Barium-doped crystals: maximum gap near the Fermi level, change in volume per atom and distance to the site's neighbours

For 9 barium-doped crystals I ran PBE calculations in VASP 6.6.1. The table gives the resulting maximum gap near the Fermi level, change in volume per atom and distance to the site's neighbours.

```
crystal    crystal structure                                                             defect  max. gap near the Fermi level (eV)  change in volume (%)  mean distance to neighbours (Å)
NaH                   I4/mmm  Ba-doped, +1% biaxial strain in the (001) plane, cell of 32 atoms                                2.70                 4.057                             2.63
SrBe3O4                P-62c                                         Ba-doped, cell of 48 atoms                                4.14                 1.049                             2.93
La2AlGaO6                R-3                                         Ba-doped, cell of 30 atoms                                4.24                 1.512                             2.66
Rb2Sn2O3                R-3m                                         Ba-doped, cell of 28 atoms                                0.98                −3.607                             2.94
K2LiAgS2               P-4m2                                         Ba-doped, cell of 24 atoms                                1.27                 3.892                             3.31
CsCdF3                  R-3m  Ba-doped, +3% biaxial strain in the (111) plane, cell of 40 atoms                                3.11                 0.403                             3.02
K5Sr2Sb3              I4/mmm                                         Ba-doped, cell of 30 atoms                                0.46                 1.258                             3.94
RbLuSe2                 R-3m                                         Ba-doped, cell of 28 atoms                                1.88                −1.557                             3.35
LaYO3                  P-3m1                                         Ba-doped, cell of 30 atoms                                3.67                 3.356                             2.78
```

A larger distance to the site's neighbours tends to go with a smaller maximum gap near the Fermi level, though not in every case. One exception: Ba-doped SrBe3O4 has a larger distance to the site's neighbours than Ba-doped NaH, 2.93 Å against 2.63 Å, but its maximum gap near the Fermi level is larger, 4.14 eV against 2.70 eV. The tendency fails likewise for Ba-doped RbLuSe2 and Ba-doped Rb2Sn2O3. Of the two, Ba-doped RbLuSe2 has the larger distance to the site's neighbours (3.35 Å versus 2.94 Å), but its maximum gap near the Fermi level is larger, at 1.88 eV versus 0.98 eV.